For 7 crystals that contain zinc we calculated the minimum direct gap, density and volume per atom with PBEsol, using the unnamed code, and the results are collected in the table below. Unlike the other columns, the mean atomic mass comes straight from the chemical formula and was not calculated.

```
crystal	minimum direct gap (eV)	density (g/cm³)	mean atomic mass (u)	volume per atom (Å³)
Zn3HgTe4 (P6_3mc)	0.66	6.40	113.4	29.4
ZnCdTe2 (R3m)	0.71	5.81	108.2	31.0
Mg2ZnCdO4 (C2/m)	1.32	5.74	36.3	10.5
ZnCu2O4 (I4_1/amd)	0.51	5.57	36.6	10.9
Ba2ZnH6 (I4/mmm)	2.39	4.89	38.5	13.1
CdZnS2 (Pmn2_1)	1.42	4.61	60.5	21.8
MgZn3S4 (P-43m)	2.29	3.62	43.6	20.0
```

Across the table, the volume per atom ranges from 10.5 Å³ for Mg2ZnCdO4 to 31.0 Å³ for ZnCdTe2. As a rule, though not in every case, the crystals with a higher mean atomic mass are also those with a larger volume per atom. Zn3HgTe4 and ZnCdTe2 go against this tendency: with a mean atomic mass of 113.4 u, Zn3HgTe4 exceeds ZnCdTe2 (108.2 u) in this respect, yet its volume per atom, 29.4 Å³, is smaller than that of ZnCdTe2, 31.0 Å³.